We calculated the bulk modulus, lattice parameter a and Young's modulus for 9 crystals of space group P4/mmm that contain boron, using PBEsol in the unnamed code, and collected the results in the table that follows.

| crystal | bulk modulus (GPa) | a (Å) | Young's modulus (GPa) |
|---|---|---|---|
| TiVB2 | 214.1 | 3.084 | 307.8 |
| Pt2B | 281.5 | 3.784 | 237.0 |
| ZrTaB2 | 215.5 | 3.318 | 329.4 |
| ZrHfSiB | 142.5 | 3.595 | 186.1 |
| HfTiB2 | 177.9 | 3.293 | 230.3 |
| LaCd2Ru2B | 135.6 | 4.255 | 164.8 |
| TiTaB2 | 226.6 | 3.201 | 341.2 |
| HfVB2 | 198.6 | 3.210 | 296.8 |
| ZrVB2 | 191.4 | 3.238 | 283.4 |

LaCd2Ru2B comes out with the largest lattice parameter a in the table, 4.255 Å, while TiVB2 has the smallest, 3.084 Å. Looking across the table, a larger lattice parameter a tends to come with a lower Young's modulus. The tendency does not hold for every pair. ZrTaB2 has the larger lattice parameter a (3.318 Å against 3.210 Å for HfVB2), yet its Young's modulus of 329.4 GPa is higher than that of HfVB2, at 296.8 GPa.